**Fermi velocity and volume per atom calculated for crystals of space group R-3m**

For 9 crystals of space group R-3m, the Fermi velocity and volume per atom were calculated with PBE using Quantum ESPRESSO, and the results are collected in the table. The mean atomic mass was taken from the chemical formula and was not calculated. PBE usually gives volumes slightly larger than measured, and so densities slightly too low.

| crystal | mean Fermi velocity (×10⁵ m/s) | volume per atom (Å³) | mean atomic mass (u) |
|---|---|---|---|
| Ga2SbP | 9.10 | 20.71 | 73 |
| HgSbS2 | 6.11 | 23.89 | 97 |
| TaCu | 5.21 | 15.62 | 122 |
| In2CN | 4.97 | 13.53 | 64 |
| NbVC2 | 4.71 | 10.17 | 42 |
| CoPt | 3.85 | 13.61 | 127 |
| Ni2PdPt | 2.85 | 13.46 | 105 |
| FeNi3 | 2.68 | 11.11 | 58 |
| FeCo2Ni | 2.62 | 11.11 | 58 |

On the whole, the volume per atom was larger where the Fermi velocity was higher, although the tendency was not strict. The tendency did not hold for NbVC2 and Ni2PdPt. Although the Fermi velocity of NbVC2 was higher (4.71 ×10⁵ m/s, compared with 2.85 ×10⁵ m/s), its volume per atom came out smaller (10.17 Å³, compared with 13.46 Å³). HgSbS2 gave the largest volume per atom of all the crystals listed (23.89 Å³), and NbVC2 gave the smallest volume per atom (10.17 Å³).